The lattice parameter c, density and Fermi velocity of 9 crystals of the CdI2 type were computed at the vdW-DF-C09 level with SIESTA. The table below collects the results. The mean atomic mass followed from the formula and was not part of the calculated results.

| crystal | c (Å) | density (g/cm³) | mean Fermi velocity (×10⁵ m/s) | mean atomic mass (u) |
|---|---|---|---|---|
| Cu2Ir | 6.2898 | 14.07 | 4.342 | 106 |
| TaS2 | 5.7598 | 7.36 | 5.461 | 82 |
| NbTe2 | 6.7501 | 7.32 | 4.387 | 116 |
| VTe2 | 6.4854 | 6.81 | 2.285 | 102 |
| GeSe2 | 5.7263 | 5.75 | 4.209 | 77 |
| SiTe2 | 6.6418 | 5.67 | 5.080 | 94 |
| NbS2 | 5.7576 | 4.72 | 4.766 | 52 |
| BaSi2 | 5.2329 | 4.27 | 5.851 | 64 |
| VS2 | 5.6554 | 3.92 | 3.349 | 38 |

The calculated lattice parameter c was largest for NbTe2 (6.7501 Å) and smallest for BaSi2 (5.2329 Å). A higher mean atomic mass generally went together with a larger lattice parameter c. Cu2Ir was an exception when compared with SiTe2. Its mean atomic mass was higher, 106 u against 94 u, and yet its lattice parameter c was smaller, 6.2898 Å against 6.6418 Å. For VS2 5.6554 Å, NbS2 5.7576 Å, TaS2 5.7598 Å, in which one element moved down its group, the lattice parameter c went up at every step. The 3 crystals that contain tellurium had a mean lattice parameter c of 6.6258 Å, the others one of 5.7370 Å.